Table of distance to the site's neighbours and change in volume per atom: point defects in crystals that contain platinum

The table collects calculated distance to the site's neighbours and change in volume per atom for 14 point defects in crystals that contain platinum. The method was PET-MAD-S 1.6, and the program UPET.

```
crystal   crystal structure                                                                defect  mean distance to neighbours (Å)  change in volume (%)
PdPtSiGe             Pmn2_1                                                              12.5% Bi                             2.84                   3.4
PdPtTeS                Pmm2                                                              12.5% Bi                             2.82                   2.8
NiPtSi2              Pmn2_1                                                              6.25% In                             2.68                   2.0
PtSi                   Pnma                                                                25% Ga                             2.65                   1.2
AlPt3            Cu3Au type                                            Cd-doped, cell of 32 atoms                             2.82                   1.1
PtN2                   Pa-3                                            Sb-doped, cell of 48 atoms                             2.14                   0.8
HfPtSi2              Pmn2_1                                            Ge-doped, cell of 32 atoms                             2.71                   0.7
Ag2Pt3                 C2/m                                                              8.33% Cd                             2.85                   0.4
Al7Pt3                Im-3m                                                              3.57% Ge                             2.60                  −0.1
Al4Ni3Pt               Cmmm                                            Ir-doped, cell of 32 atoms                             2.72                  −0.4
PtRu5                 P-6m2  Co-doped, +1.5% biaxial strain in the (0001) plane, cell of 24 atoms                             2.69                  −0.5
PtBi              NiAs type                                                              6.25% Sn                             2.79                  −0.7
PtTe2             CdI2 type                                             P-doped, cell of 27 atoms                             2.46                  −1.9
BaPtSi3                I4mm                                            Ca-doped, cell of 25 atoms                             3.30                  −2.0
```

Knowing the distance to the site's neighbours of a crystal in this table tells us little about its change in volume per atom. Of all the crystals listed, Ca-doped BaPtSi3 has the largest distance to the site's neighbours (3.30 Å) and Sb-doped PtN2 the smallest (2.14 Å).